**The minimum direct gaps of crystals of space group P3m1**

I used GPAW 26.7.0 with MS2 to calculate the minimum direct gaps for 8 crystals of space group P3m1. The table gives the values I obtained. The crystal structures used here had already been relaxed with PBEsol. The column with the mean atomic mass only depends on the formula, so it is not a calculated result.

| crystal | mean atomic mass (u) | minimum direct gap (eV) |
|---|---|---|
| Si3GeC4 | 25.6 | 3.6 |
| B3AsP2 | 28.2 | 3.1 |
| ScAl4InN6 | 29.3 | 1.8 |
| Al3AsP2 | 36.3 | 2.9 |
| InAlN2 | 42.5 | 1.0 |
| Ga3AsP2 | 57.7 | 1.8 |
| NaPTeSe | 65.1 | 0.2 |
| In3AsP2 | 80.2 | 0.6 |

In general I found that a higher mean atomic mass goes together with a smaller minimum direct gap, but not in every case. For Al3AsP2 and ScAl4InN6, the relation is reversed. The mean atomic mass of Al3AsP2 is higher (36.3 u against 29.3 u), but its minimum direct gap is larger (2.9 eV against 1.8 eV). The minimum direct gap decreases steadily through the series B3AsP2 3.1 eV, Al3AsP2 2.9 eV, Ga3AsP2 1.8 eV, In3AsP2 0.6 eV, in which one element is swapped for the next heavier one in the same group. If I only take the 3 crystals that contain indium, the mean minimum direct gap is 1.1 eV. The other crystals give a mean of 2.3 eV. At the top of the range for minimum direct gap is Si3GeC4 with 3.6 eV, and at the bottom is NaPTeSe with 0.2 eV.